**Band gap, effective hole mass and mean nearest-neighbour distance for a set of crystals of space group Cm that contain sulfur**

For 9 crystals of space group Cm that contain sulfur, the table gives the band gap, effective hole mass and mean nearest-neighbour distance as obtained from rev-vdW-DF2 calculations carried out with VASP 6.6.1.

| crystal | band gap (eV) | hole mass (mₑ) | mean nearest-neighbour distance (Å) |
|---|---|---|---|
| Mo2SeS3 | 0.8 | 0.8 | 2.43 |
| W2MoSe2S4 | 0.9 | 0.8 | 2.44 |
| AlIn7S8 | 0.9 | 0.3 | 2.49 |
| Ge4TeSe2S | 0.6 | 0.4 | 2.54 |
| GaIn3Se3S | 0.3 | 0.2 | 2.56 |
| Sn3Se2S4 | 0.7 | 0.7 | 2.63 |
| BiSbSe2S | 0.4 | 0.5 | 2.79 |
| Sb4Te2Se3S | 0.4 | 0.2 | 2.88 |
| Bi5SbTe8S | 0.4 | 0.3 | 3.03 |

If the crystals are compared in pairs, the one with the larger band gap mostly has the smaller mean nearest-neighbour distance. The trend does not hold for BiSbSe2S and GaIn3Se3S. With 0.4 eV, BiSbSe2S has the larger band gap (against 0.3 eV for GaIn3Se3S), but its mean nearest-neighbour distance is larger: 2.79 Å against 2.56 Å. Averaged over the 3 crystals that contain antimony, the band gap is 0.4 eV. For the remaining crystals the mean is 0.7 eV.